# Calculated maximum shift of a host atom, outward shift of the neighbours and defect formation energy for point defects in crystals that contain tantalum

The table lists the maximum shift of a host atom, outward shift of the neighbours and defect formation energy of 8 point defects in crystals that contain tantalum, calculated with PET-OMat-S in UPET 0.3.1.

```
crystal     crystal structure                                                     defect  max. shift of a host atom (Å)  mean outward shift of neighbours (Å)  defect formation energy (eV)
HfTaNbC3                 I4mm  C vacancy (next to 1 Hf, 1 Nb and 4 Ta), cell of 29 atoms                          0.116                                  0.10                          0.52
Ti2TaNbRu4             P4/mmm                        Ru-on-Ta antisite, cell of 32 atoms                          0.151                                  0.09                          1.02
YTaO4                    P2_1                         Ta-on-Y antisite, cell of 24 atoms                          0.284                                 -0.17                          4.40
Ta2NbAl12W               Pmmm                 Al vacancy (site 6 of 6), cell of 31 atoms                          0.103                                 -0.05                          1.93
ZrTaC2                 P4/mmm                        Zr-on-Ta antisite, cell of 32 atoms                          0.054                                  0.05                         -0.64
TaMo3N4                 P-3m1                        Mo-on-Ta antisite, cell of 32 atoms                          0.017                                 -0.01                          0.75
TaTeS                   F-43m                               Ta vacancy, cell of 23 atoms                          0.447                                  0.03                          2.41
TaNb2C3                  Immm                  C vacancy (site 1 of 2), cell of 29 atoms                          0.110                                  0.09                          0.04
```

There is a tendency for the outward shift of the neighbours to be smaller when the defect formation energy is higher. The tendency does not hold for the C vacancy in HfTaNbC3 and the Zr-on-Ta antisite in ZrTaC2. Although the C vacancy in HfTaNbC3 has a higher defect formation energy (0.52 eV against -0.64 eV), its outward shift of the neighbours of 0.10 Å is larger than the 0.05 Å of the Zr-on-Ta antisite in ZrTaC2.

The defects carry no charge. Atoms removed or added are exchanged with the pure elements.